The table lists the shear modulus, mean nearest-neighbour distance and density of 18 crystals that contain cadmium, calculated with PET-OMat-S in UPET 0.3.1.

```
crystal,structure,shear modulus (GPa),mean nearest-neighbour distance (Å),density (g/cm³)
Li3Cd,Fm-3m,7.4,2.87,3.031
Mg3CdSe2S2,Cmm2,16.9,2.52,3.293
Mg4CdO5,I-4m2,41.8,2.02,3.662
Cr3AlCd2S8,R-3m,26.9,2.44,4.005
MgCd4S5,I-4m2,18.2,2.54,4.128
Al9CdCoMo,P-6m2,18.3,2.61,4.215
MgCd2Se2S,Imm2,16.3,2.56,4.420
CdCoC2O6,R-3,41.9,1.49,4.478
Mg3Cd4Te6Se,Cm,12.9,2.78,4.700
Mg2ZnCd4HgTe8,Imm2,13.1,2.79,5.285
BeCd2Te3,P3m1,15.9,2.66,5.399
ZnCd2HgSe2S2,Pm,18.0,2.53,5.567
BaMgCd4Sb4,P2/m,10.7,2.98,5.966
LiY3Cd2Pd2,R-3m,8.9,2.89,6.117
Cd2SiGeO6,R-3,95.8,1.93,6.890
CdHgTeS,P2,13.1,2.64,6.932
CdFe3Sn,R3m,32.8,2.57,8.276
ZrInCdNi2,Cmmm,33.1,2.64,8.335
```

The shear modulus and the mean nearest-neighbour distance largely move in opposite directions. Compare ZrInCdNi2 with Mg3CdSe2S2: ZrInCdNi2 has the higher shear modulus (33.1 GPa versus 16.9 GPa) but the larger mean nearest-neighbour distance (2.64 Å versus 2.52 Å).